Table of maximum atomic spin moment and formation energy for crystals of space group F-43m that contain selenium

The following table gives the maximum atomic spin moment and formation energy of 9 crystals of space group F-43m that contain selenium. The values are results of PBEsol calculations carried out in GPAW. Mean atomic masses were obtained from the formulae rather than computed.

| crystal | mean atomic mass (u) | max. spin moment of an atom (μB) | formation energy (eV/atom) |
|---|---|---|---|
| AlMo4Se8 | 80.20 | 0.167 | -0.662 |
| GaMo4Se8 | 83.48 | 0.167 | -0.627 |
| InMo4Se8 | 86.95 | 0.172 | -0.588 |
| InFe4AuSe8 | 83.35 | 0.895 | -0.236 |
| LiAlFe4Se8 | 63.51 | 0.945 | -0.404 |
| V4InAuSe8 | 81.95 | 1.795 | -0.543 |
| ZnCr4CuSe8 | 69.19 | 2.667 | -0.496 |
| LiMn4AlSe8 | 63.25 | 3.319 | -0.509 |
| CaMn4ZnSe8 | 68.36 | 3.641 | -0.508 |

The maximum atomic spin moment and the mean atomic mass broadly run against each other: crystals whose maximum atomic spin moment is larger mostly have a lower mean atomic mass. A departure from this is found for InFe4AuSe8 and AlMo4Se8. Although the maximum atomic spin moment of InFe4AuSe8 is larger (0.895 μB versus 0.167 μB), its mean atomic mass is higher (83.35 u versus 80.20 u). For the 3 crystals that contain molybdenum, the mean maximum atomic spin moment comes to 0.169 μB. The remaining crystals average 2.210 μB.